The table below holds the formation energy and band gap of 10 crystals that contain oxygen, obtained from vdW-DF-C09 calculations performed in SIESTA.

| crystal | structure | formation energy (eV/atom) | band gap (eV) |
|---|---|---|---|
| BaSrZrTiO6 | Pmm2 | -3.6078 | 2.384 |
| Zr2Al2O7 | C2/m | -3.2069 | 3.354 |
| Zr2SiGeO8 | C2/m | -2.9446 | 1.103 |
| Ca2TiSnO6 | P4/mmm | -2.8715 | 3.009 |
| Ba2La2CuO6 | I4/mmm | -2.8018 | 0.000 |
| SiGeSn2O8 | C2/m | -2.0159 | 0.891 |
| MgGe2SnO7 | C2 | -1.9235 | 2.202 |
| MgZn5O6 | P3m1 | -1.8473 | 1.159 |
| RuSO | Cmmm | -0.9003 | 0.000 |
| CuO | wurtzite | -0.5340 | 0.000 |

CuO has the highest formation energy in the table at -0.5340 eV/atom, while BaSrZrTiO6 has the lowest at -3.6078 eV/atom. In most cases, the band gap is smaller where the formation energy is higher. The trend does not hold for MgZn5O6 and Ba2La2CuO6. Although the formation energy of MgZn5O6 is higher (-1.8473 eV/atom versus -2.8018 eV/atom), its band gap, 1.159 eV, is larger than that of Ba2La2CuO6, 0.000 eV.